This brief covers 10 crystals that contain aluminium. For each, it gives volume per atom, band gap and density. The values come from LDA calculations run in CP2K.

| crystal | structure | volume per atom (Å³) | band gap (eV) | density (g/cm³) |
|---|---|---|---|---|
| Al3BN4 | P3m1 | 9.1 | 4.58 | 3.37 |
| AlIn2SbN2 | I-4m2 | 17.8 | 0.00 | 6.32 |
| Al4Se3S3 | P2/m | 19.5 | 0.51 | 3.75 |
| Al4As3P | P-43m | 21.7 | 1.38 | 3.48 |
| AlGa3Bi3N | Pmm2 | 24.1 | 0.00 | 7.55 |
| AlGaIn2As4 | P-42m | 24.8 | 0.25 | 5.24 |
| Al2TeSe | P3m1 | 26.9 | 0.87 | 4.02 |
| AlGa4Sb5 | R3m | 27.9 | 0.25 | 5.44 |
| AlIn2Sb2P | I-4m2 | 28.8 | 0.25 | 5.10 |
| AlIn2Bi3 | P3m1 | 34.6 | 0.00 | 7.06 |

Sorting by density roughly reverses the order by band gap. The crystals with a higher density mostly show a smaller band gap. Compare Al2TeSe with Al4Se3S3. The density of Al2TeSe is higher, at 4.02 g/cm³ against 3.75 g/cm³. The band gap of Al2TeSe is larger, at 0.87 eV against 0.51 eV. This breaks the trend.

LDA band gaps usually come out smaller than measured ones.